### Elastic constant C12, volume per atom and density for a set of crystals of space group P6/mmm

The elastic constant C12, volume per atom and density were calculated for 8 crystals of space group P6/mmm. The method is PBEsol. The program is SIESTA. Note on the mean atomic mass: it is taken from the formula. It was not calculated.

| crystal | C12 (GPa) | mean atomic mass (u) | volume per atom (Å³) | density (g/cm³) |
|---|---|---|---|---|
| LaH2Cl | 31.0 | 44.09 | 20.2 | 3.62 |
| WSe3 | 32.8 | 105.19 | 32.4 | 5.39 |
| YH2Cl | 37.4 | 31.59 | 16.2 | 3.24 |
| LuH2Cl | 40.2 | 53.11 | 14.8 | 5.95 |
| ScH2Cl | 45.0 | 20.61 | 13.0 | 2.64 |
| Pb2Bi | 62.2 | 207.79 | 30.8 | 11.21 |
| LiHgC12 | 121.7 | 25.12 | 11.6 | 3.61 |
| WB2 | 160.1 | 68.49 | 8.7 | 13.05 |

The volume per atom and the elastic constant C12 tend to move in opposite directions. A larger volume per atom mostly goes with a lower elastic constant C12. One exception is Pb2Bi. It has a larger volume per atom than YH2Cl (30.8 Å³ against 16.2 Å³), but a higher elastic constant C12 (62.2 GPa against 37.4 GPa). The mean elastic constant C12 is 38.4 GPa for the crystals that contain chlorine. There are 4 of them. The mean for all other crystals is 94.2 GPa.